Computed distance to the site's neighbours and change in volume per atom in a set of point defects in crystals that contain selenium

This table holds calculated distance to the site's neighbours and change in volume per atom for 12 point defects in crystals that contain selenium. The method was PET-MAD-S 1.6, and the program UPET.

```
crystal,crystal structure,defect,mean distance to neighbours (Å),change in volume (%)
BaTeSe,Cc,25% Cl,2.97,-4.2
GeSn2Te2Se,P3m1,25% In,3.12,-2.6
Cs2SeBr6,Fm-3m,"Sr-doped, cell of 36 atoms",3.67,-1.5
ZrSiSe,P4/nmm,"S-doped, cell of 24 atoms",2.68,-1.0
Zn2TeSe,R3m,"As-doped, cell of 28 atoms",2.40,-0.2
Zn2SeS,P3m1,11.1% Cl,2.57,0.2
ZnCdSe2,P3m1,6.25% As,2.40,0.2
BiAsSe,Pnma,"Sn-doped, cell of 24 atoms",2.82,0.7
Ag2HgSnTe2Se2,Fmm2,"Bi-doped, cell of 32 atoms",2.95,1.2
AgBiSe2,R-3m,25% Sb,2.98,2.4
TiSn3Se2S6,Cm,"P-doped, cell of 24 atoms",2.52,3.9
SnSe,rock salt,"Sb-doped, cell of 32 atoms",3.06,6.8
```

The mean distance to the site's neighbours is 2.46 Å among the 3 crystals that contain zinc and 2.97 Å among the remainder. The values of the change in volume per atom and of the distance to the site's neighbours appear unrelated in this table.